## Density and mean nearest-neighbour distance across crystals of two elements

For 11 crystals of two elements I calculated the density and mean nearest-neighbour distance with SevenNet-l3i5, using SevenNet. The results are in the table below. I took the mean atomic mass straight from the formula, not from the calculations.

| crystal | mean atomic mass (u) | density (g/cm³) | mean nearest-neighbour distance (Å) |
|---|---|---|---|
| FeNi2 (I4/mmm) | 57.74 | 8.435 | 2.4859 |
| GdN (rock salt) | 85.63 | 9.164 | 2.4942 |
| Al5Ir (I4/mcm) | 54.52 | 5.426 | 2.5834 |
| Ta5Si3 (P6_3/mcm) | 123.63 | 12.667 | 2.6129 |
| YGa6 (Pm-3m) | 72.46 | 4.100 | 2.6212 |
| Sb3As5 (R3m) | 92.49 | 5.877 | 2.6466 |
| NiAu (R-3m) | 127.83 | 14.249 | 2.6962 |
| PdRu (P4/mmm) | 103.75 | 11.766 | 2.7018 |
| Pd2Pt (Cmmm) | 135.97 | 14.585 | 2.7703 |
| NaPt2 (cubic Laves) | 137.72 | 12.548 | 2.8382 |
| MgAl2 (CdI2 type) | 26.09 | 2.335 | 2.8727 |

Of all entries, Pd2Pt has the highest density, at 14.585 g/cm³, and MgAl2 has the lowest, at 2.335 g/cm³. As a rule, the higher the mean atomic mass, the higher the density, although the trend is not strict. One exception is NaPt2: its mean atomic mass is higher than that of NiAu (137.72 u against 127.83 u), yet its density is lower (12.548 g/cm³ against 14.249 g/cm³). Although the atoms of NaPt2 are heavier than those of NiAu, NaPt2 has the lower density, because its volume per atom is larger (18.23 Å³ against 14.90 Å³). Since density is mean atomic mass divided by volume per atom, this fully accounts for it.